Summary of effective electron mass, minimum direct gap and lattice parameter a for crystals of space group Fd-3m

The following table gives effective electron mass, minimum direct gap and lattice parameter a for 8 crystals of space group Fd-3m. These are calculated values, obtained with VASP at the r2SCAN level.

```
crystal   electron mass (mₑ)  minimum direct gap (eV)    a (Å)
KTaO3                   0.68                    4.158  10.5944
LiTaO3                  0.70                    3.630  10.3282
NaTaO3                  0.60                    3.597  10.4153
La2Sn2O7                0.36                    3.523  10.7316
Y2Zr2O7                 0.75                    3.404  10.4975
VAgO3                   0.61                    1.275   9.8710
Sn3N4                   0.12                    0.932   9.0462
WN2                     0.16                    0.863   8.5199
```

The data suggest that the minimum direct gap is generally larger for crystals with a larger lattice parameter a. La2Sn2O7 and LiTaO3 are an exception: the lattice parameter a of La2Sn2O7 is larger (10.7316 Å against 10.3282 Å), but its minimum direct gap of 3.523 eV is smaller than that of LiTaO3 (3.630 eV). Where a single element is exchanged for its heavier group neighbour, the minimum direct gap goes up at some steps and down at others (LiTaO3 3.630 eV, NaTaO3 3.597 eV, KTaO3 4.158 eV). Of the crystals listed, KTaO3 has the largest minimum direct gap (4.158 eV) and WN2 the smallest (0.863 eV).